For 14 crystals that contain yttrium, we calculated the Fermi velocity and density of states near the Fermi level with PBE, using FLEUR. The results are collected in the table below. The mean atomic mass is listed for reference and follows from the formula, not from any calculation.

| crystal | structure | mean Fermi velocity (×10⁵ m/s) | mean atomic mass (u) | DOS within 0.2 eV of the Fermi level (states/eV per atom) |
|---|---|---|---|---|
| YPb3 | Cu3Au type | 6.198 | 177.6 | 0.6 |
| YHf2Ta | Pmm2 | 2.658 | 156.7 | 1.0 |
| YBi | rock salt | 6.967 | 148.9 | 0.2 |
| YRuBi | half-Heusler | 3.202 | 133.0 | 1.3 |
| YSn3 | Cu3Au type | 7.286 | 111.3 | 0.6 |
| YIn3 | Cu3Au type | 7.371 | 108.3 | 0.5 |
| YTe | NiAs type | 3.626 | 108.3 | 0.7 |
| YMgInAu | F-43m | 8.223 | 106.3 | 0.3 |
| YMgCdAu | F-43m | 6.357 | 105.6 | 0.5 |
| YAg2 | I4/mmm | 5.568 | 101.5 | 0.4 |
| YHfNbAl | Pmm2 | 2.705 | 96.8 | 1.2 |
| YGe | Cmcm | 4.524 | 80.8 | 0.5 |
| YZn | CsCl type | 3.066 | 77.1 | 1.1 |
| YGa3 | Cu3Au type | 7.625 | 74.5 | 0.4 |

As a rule, the density of states near the Fermi level tends to be lower where the Fermi velocity is higher. Compare YSn3 and YAg2: YSn3 has a higher Fermi velocity, 7.286 ×10⁵ m/s against 5.568 ×10⁵ m/s, and still its density of states near the Fermi level of 0.6 states/eV per atom is higher than the 0.4 states/eV per atom of YAg2. A further exception is YRuBi compared with YHf2Ta. The Fermi velocity of YRuBi is higher (3.202 ×10⁵ m/s versus 2.658 ×10⁵ m/s), while its density of states near the Fermi level is higher (1.3 states/eV per atom versus 1.0 states/eV per atom). At the top of the range in density of states near the Fermi level sits YRuBi with 1.3 states/eV per atom, and at the bottom YBi with 0.2 states/eV per atom.